Density of states near the Fermi level and net spin moment per atom for a set of crystals that contain vanadium

Using GPAW at the revPBE level, we obtained the density of states near the Fermi level and net spin moment per atom of 7 crystals that contain vanadium, as listed below. Prior to these calculations, all structures were relaxed with PBE+D3(BJ).

```
crystal           DOS within 0.2 eV of the Fermi level (states/eV per atom)  net moment per atom (μB)
VReSe4 (P-6m2)                                                        0.853                     0.064
VReSe2S2 (P-6m2)                                                      0.737                     0.110
VSn2Se3S3 (P3m1)                                                      0.366                     0.114
VWSe2S2 (P-6m2)                                                       0.259                     0.125
VReSeS3 (P3m1)                                                        0.698                     0.169
VPtTe4 (P2/m)                                                         0.596                     0.273
VCl3 (R-3)                                                            0.963                     0.500
```

The density of states near the Fermi level and the net spin moment per atom do not appear to be related in any systematic way here. A mean net spin moment per atom of 0.130 μB is found for the 4 crystals that contain sulfur, and one of 0.279 μB for all others. Of all entries, VCl3 has the largest net spin moment per atom (0.500 μB) and VReSe4 the smallest (0.064 μB).